Using SIESTA at the WC level, we obtain the ionisation energy, surface energy and electron affinity for 9 films that contain fluorine. The table below summarizes them.

| crystal | crystal structure | film | ionisation energy (eV) | surface energy (J/m²) | electron affinity (eV) |
|---|---|---|---|---|---|
| LaOF(11-20) | R-3m | 8.0 Å | 4.6 | 0.97 | 0.370 |
| Cs4PF(100) | Pmn2_1 | 5.7 Å | 0.5 | 0.19 | 0.416 |
| SrF2(111) | fluorite | 10.0 Å | 7.4 | 0.44 | 0.567 |
| Na2LiF3(10-10) | P-3m1 | 8.2 Å | 6.4 | 0.81 | 1.089 |
| LuF3(11-20) | P-3m1 | 7.7 Å | 8.3 | 0.51 | 1.732 |
| CaHgI2F2(11-20) | R-3m | 7.8 Å | 6.0 | 0.18 | 3.851 |
| LiAgF2(110) | Pmn2_1 | 8.5 Å | 6.4 | 0.25 | 4.625 |
| ZnF2(110) | rutile | 6.7 Å | 8.6 | 0.50 | 4.878 |
| ZnSnF6(10-10) | R-3 | 7.6 Å | 8.0 | 0.77 | 6.236 |

We find no clear connection between the surface energy and the ionisation energy of these crystals.